Computed Young's modulus and volume per atom: crystals of four elements

For this exercise we took 19 crystals of four elements and calculated their Young's modulus and volume per atom with SevenNet-l3i5+D3(BJ), using SevenNet 0.13.0. The results are in the table.

```
crystal     structure  Young's modulus (GPa)  volume per atom (Å³)
BaSr3Cl4F4       I4mm                   57.9                20.767
MgSn2PbO4        I4mm                   39.4                18.054
GdY3Sc4O12         Pm                  197.6                12.367
BiSb3Te4S2         Cm                   43.7                28.898
LuAlGa2S6          R3                   74.6                19.032
Hf2SiGeO8       I-4m2                  246.9                11.252
WMo3Te2Se6         Pm                   47.0                21.117
MgZnSi2O6      Pmc2_1                  333.9                 8.316
Ba3HfTi2O9       Amm2                  202.3                13.749
Zn8TeSeS6          Cm                   64.3                20.956
AlInCu2Te4        I-4                   51.4                28.274
Ba3SrCl4F4       I4mm                   47.4                22.641
Ca2TiMnO6      P4/mmm                  236.6                11.107
Al4SbAs2P        Amm2                   72.8                23.689
ScGaInN3           Pc                  141.0                13.799
Hf2SiSnO8          Pc                  250.1                11.239
Si2GeSnO8          P1                   39.2                16.385
Zn3CdHg2S6         Cm                   49.3                22.481
LiPbBO4           I-4                   79.0                11.818
```

The volume per atom was largest for BiSb3Te4S2 at 28.898 Å³ and smallest for MgZnSi2O6 at 8.316 Å³. As a rule, a higher Young's modulus went along with a smaller volume per atom in this table. The rule was a tendency, and it had exceptions. The trend breaks for Al4SbAs2P and Si2GeSnO8. Although the Young's modulus of Al4SbAs2P is higher (72.8 GPa, compared with 39.2 GPa for Si2GeSnO8), the volume per atom of Al4SbAs2P is larger (23.689 Å³, compared with 16.385 Å³). AlInCu2Te4 was also an exception: its Young's modulus was higher than that of MgSn2PbO4 (51.4 GPa against 39.4 GPa), yet its volume per atom was larger (28.274 Å³ against 18.054 Å³). We split the table into two groups. The 9 crystals that contain oxygen had a mean volume per atom of 12.699 Å³, and the rest had a mean of 22.165 Å³.